Summary of volume per atom, effective electron mass and minimum direct gap for crystals that contain potassium

This table holds calculated volume per atom, effective electron mass and minimum direct gap for 12 crystals that contain potassium, obtained with PW91 in SIESTA.

```
crystal              volume per atom (Å³)  electron mass (mₑ)  minimum direct gap (eV)
K2Se (antifluorite)                37.799               0.318                      2.4
K4AgCl5 (Immm)                     29.291               0.558                      3.0
KNaZn2F6 (Fm-3m)                   13.534               0.457                      3.9
KAgCl2 (P-3m1)                     26.483               0.392                      2.8
K5LiF6 (P-3m1)                     17.764               0.564                      6.0
KIO4 (I4_1/a)                      17.979               0.751                      1.8
KHfPBr2 (P-6m2)                    31.434               1.149                      1.0
KAgBr2 (P-3m1)                     30.531               0.305                      2.5
Rb2K2Se3S3 (Cm)                    32.110               0.530                      0.9
KBrO4 (I4_1/a)                     16.987               0.824                      2.7
KClO4 (I4_1/a)                     15.453               0.621                      5.1
KLaHf2O6 (P4/mmm)                  14.136               0.625                      3.6
```

Of all entries, the volume per atom was largest for K2Se (37.799 Å³) and smallest for KNaZn2F6 (13.534 Å³). As a tendency, crystals with a larger minimum direct gap showed a smaller volume per atom. This did not hold for K5LiF6 and KLaHf2O6. K5LiF6 had a larger minimum direct gap (6.0 eV, against 3.6 eV for KLaHf2O6), and yet its volume per atom was larger: 17.764 Å³ against 14.136 Å³. K2Se and KHfPBr2 likewise departed from the tendency. With 2.4 eV, K2Se had a larger minimum direct gap than KHfPBr2, which had 1.0 eV, but the volume per atom of K2Se (37.799 Å³) was larger than that of KHfPBr2 (31.434 Å³).